Drude plasma energy and minimum optical phonon frequency of crystals that contain tungsten

We ran r2SCAN calculations in the unnamed plane-wave code for 8 crystals that contain tungsten. The table shows the resulting Drude plasma energy and minimum optical phonon frequency. Note the difference: the mean atomic mass is not computed. It is fixed by the formula.

```
crystal  structure  mean atomic mass (u)  Drude plasma energy (eV)  min. optical phonon at Γ (cm⁻¹)
Re2W3         R-3m                184.79                     7.877                            122.7
AgPtW2        Pmm2                167.66                     4.696                             57.3
Ta3Ru2W     P4/mmm                154.80                     3.878                             81.8
W2Mo         P-3m1                154.54                     7.824                            164.3
TaWSi         P3m1                130.96                     5.434                             96.2
TiAlIrW      F-43m                112.73                     4.872                            121.9
WN         WC type                 98.92                     8.515                            469.9
TiWC         I-4m2                 81.24                     3.123                            115.7
```

Compare the minimum optical phonon frequency and Drude plasma energy columns. Mostly, where the minimum optical phonon frequency is higher, the Drude plasma energy is higher too. The trend is not strict. For TiWC the minimum optical phonon frequency is 115.7 cm⁻¹, for AgPtW2 it is 57.3 cm⁻¹. So TiWC has the higher minimum optical phonon frequency. But the Drude plasma energy of TiWC (3.123 eV) is lower than that of AgPtW2 (4.696 eV).

Similar minimum optical phonon frequency does not mean similar Drude plasma energy. Re2W3 has 122.7 cm⁻¹ and TiAlIrW has 121.9 cm⁻¹. But the Drude plasma energy is 7.877 eV for Re2W3 and 4.872 eV for TiAlIrW. Of all crystals in the table, WN has the highest Drude plasma energy (8.515 eV). TiWC has the lowest Drude plasma energy (3.123 eV).